## Calculated maximum atomic spin moment, outward shift of the neighbours and maximum shift of a host atom of zinc vacancies

We calculate the maximum atomic spin moment, outward shift of the neighbours and maximum shift of a host atom of 8 zinc vacancies with PBEsol, using VASP 6.6.1, and collect the values in the table below.

| crystal | crystal structure | defect | max. spin moment of an atom (μB) | mean outward shift of neighbours (Å) | max. shift of a host atom (Å) |
|---|---|---|---|---|---|
| ZnN2O6 | Pa-3 | Zn vacancy, cell of 35 atoms | 0.10 | 0.122 | 0.148 |
| ZnCdGe2O6 | R3 | Zn vacancy, cell of 39 atoms | 0.12 | 0.103 | 0.216 |
| Mg3ZnO4 | R-3m | Zn vacancy, cell of 31 atoms | 0.20 | 0.078 | 0.097 |
| MgZnSn2O6 | R3 | Zn vacancy, cell of 39 atoms | 0.20 | 0.148 | 0.161 |
| Mg2Zn3O5 | I-4m2 | Zn vacancy (site 1 of 2), cell of 49 atoms | 0.22 | 0.221 | 0.235 |
| Mg2ZnCdO4 | P3m1 | Zn vacancy, cell of 31 atoms | 0.33 | 0.184 | 0.223 |
| MgZnO2 | Pm | Zn vacancy (site 2 of 3), cell of 23 atoms | 0.37 | 0.199 | 0.230 |
| Zn2Al3GaO8 | R-3m | Zn vacancy, cell of 27 atoms | 0.38 | 0.086 | 0.109 |

The largest maximum atomic spin moment belongs to the Zn vacancy in Zn2Al3GaO8 (0.38 μB), the smallest to the Zn vacancy in ZnN2O6 (0.10 μB). We find no clear link between the outward shift of the neighbours and the maximum atomic spin moment in this set.